Minimum optical phonon frequency and volume per atom of crystals that contain zirconium

The following table gives the minimum optical phonon frequency and volume per atom for 10 crystals that contain zirconium. Every entry is the result of a SevenNet-0+D3(BJ) calculation performed with SevenNet 0.13.0.

```
crystal    structure  min. optical phonon at Γ (cm⁻¹)  volume per atom (Å³)
ZrCuTeO6      P4_2nm                               48                11.932
ZrHf2Se6       P-3m1                               19                24.155
Zr3N4          I-43d                               87                16.212
CaZr2PbO6     P4/mmm                             -204                14.416
LiZr2BiO6     P4/mmm                             -248                14.028
Sr2ZrPbO6       Amm2                              -52                15.061
ZrTiN2Cl2       Pmm2                             -101                18.184
ZrTa2CdO8         Cm                               74                13.130
SrCaZr2O6       Imm2                              -55                13.696
BaSrZr2O6       Amm2                              -29                14.872
```

The minimum optical phonon frequency gives little indication of the volume per atom here. The two do not appear to be related in any clear way. No crystal in the table exceeds Zr3N4 in minimum optical phonon frequency (87 cm⁻¹), and none falls below LiZr2BiO6 (-248 cm⁻¹).

Readers of the table should take each negative phonon frequency as an imaginary frequency. A structure with one of these is not stable in the form shown.